Below are surface energy and mean nearest-neighbour distance of 8 films with (001) faces. All values were calculated with PBE using VASP.

```
crystal      crystal structure    film  surface energy (J/m²)  mean nearest-neighbour distance (Å)
PbS(001)             rock salt   5.9 Å                   0.11                                 2.70
In(001)                    bcc  11.4 Å                   0.38                                 3.27
AlPd(001)                P2_13   9.8 Å                   1.36                                 2.57
CoB(001)                  Pnma   7.8 Å                   3.09                                 1.91
Au(001)                    fcc  10.4 Å                   0.86                                 2.92
VF2(001)                rutile   6.6 Å                   0.93                                 2.02
LuTaO4(001)               P2/c  10.5 Å                   1.28                                 1.95
SiO2(001)               rutile   6.7 Å                   2.70                                 1.72
```

Crystals with a higher surface energy mostly have a smaller mean nearest-neighbour distance. Counterexample: In(001), surface energy 0.38 J/m², mean nearest-neighbour distance 3.27 Å, against PbS(001), surface energy 0.11 J/m², mean nearest-neighbour distance 2.70 Å. The surface energy is higher for In(001), the mean nearest-neighbour distance larger. In(001) has the largest mean nearest-neighbour distance in the table, 3.27 Å, and SiO2(001) the smallest, 1.72 Å.